### Status of the effective electron mass and refractive index at 589 nm calculations for crystals that contain silver

This report covers 11 crystals that contain silver. For each of them I calculated the effective electron mass and refractive index at 589 nm with PBEsol in VASP, and the table gives the values. These results do not establish that all of the crystals can be made. Some of them exist so far only on paper.

| crystal | structure | electron mass (mₑ) | refractive index at 589 nm |
|---|---|---|---|
| MgAg2GeSe4 | I-4 | 0.1 | 2.48 |
| Zr2Zn2CuAg3Se8 | C2 | 0.7 | 4.16 |
| Na3Al2AgB2S8 | C2 | 0.3 | 2.58 |
| Sc2CuAgS4 | P222_1 | 0.9 | 3.91 |
| ScAgO2 | R-3m | 0.6 | 2.78 |
| ScAgS2 | I-42d | 0.8 | 3.39 |
| CaAgAuSiS4 | C2 | 0.3 | 3.22 |
| Mg2InAgS4 | I-42m | 0.2 | 2.64 |
| Ca2AgAu3Si2S8 | P2 | 0.3 | 3.18 |
| CaAg2SiS4 | I222 | 0.3 | 3.25 |
| VAgO3 | R-3 | 2.3 | 3.73 |

As far as I can see, the refractive index at 589 nm tends to follow the effective electron mass: where the effective electron mass is larger, the refractive index at 589 nm is usually higher too. I note an exception in ScAgO2 compared with CaAg2SiS4: its effective electron mass is larger (0.6 mₑ versus 0.3 mₑ), while its refractive index at 589 nm is lower (2.78 versus 3.25). The refractive index at 589 nm ranges from 2.48 for MgAg2GeSe4 to 4.16 for Zr2Zn2CuAg3Se8.